# Crystals that contain iron: maximum atomic spin moments

Below are maximum atomic spin moments of 12 crystals that contain iron. None of the values is measured. They were computed in VASP with r2SCAN. Before these calculations, each structure was relaxed with PBE+U. Mean atomic mass comes from the chemical formula, not from the calculations.

\begin{tabular}{lrrr}
\hline
crystal & structure & mean atomic mass (u) & max. spin moment of an atom (μB) \\
\hline
BaFeAgF6 & P-31c & 46.1 & 4.29 \\
Na2LiFeF6 & P2\_1/c & 22.3 & 4.28 \\
SrFe2F8 & I422 & 31.9 & 4.26 \\
RbFeCoF6 & C2/m & 34.9 & 4.25 \\
FeCu5F8 & R-3m & 37.5 & 4.18 \\
Zn2InFeO5 & P6\_3/mmc & 42.4 & 4.14 \\
MgCrFe4O8 & Imm2 & 30.5 & 4.08 \\
SrFe2B2O7 & R32 & 27.7 & 3.98 \\
BaFe2B2O7 & Cmcm & 31.9 & 3.98 \\
FeHgO2 & Fddd & 72.1 & 3.72 \\
FeAg2As2O7 & Imma & 44.5 & 3.66 \\
Na2Fe2C2O7 & P-31c & 22.6 & 3.54 \\
\hline
\end{tabular}

Knowing the mean atomic mass of a crystal here says little about its maximum atomic spin moment. The largest maximum atomic spin moment belongs to BaFeAgF6, at 4.29 μB. The smallest belongs to Na2Fe2C2O7, at 3.54 μB.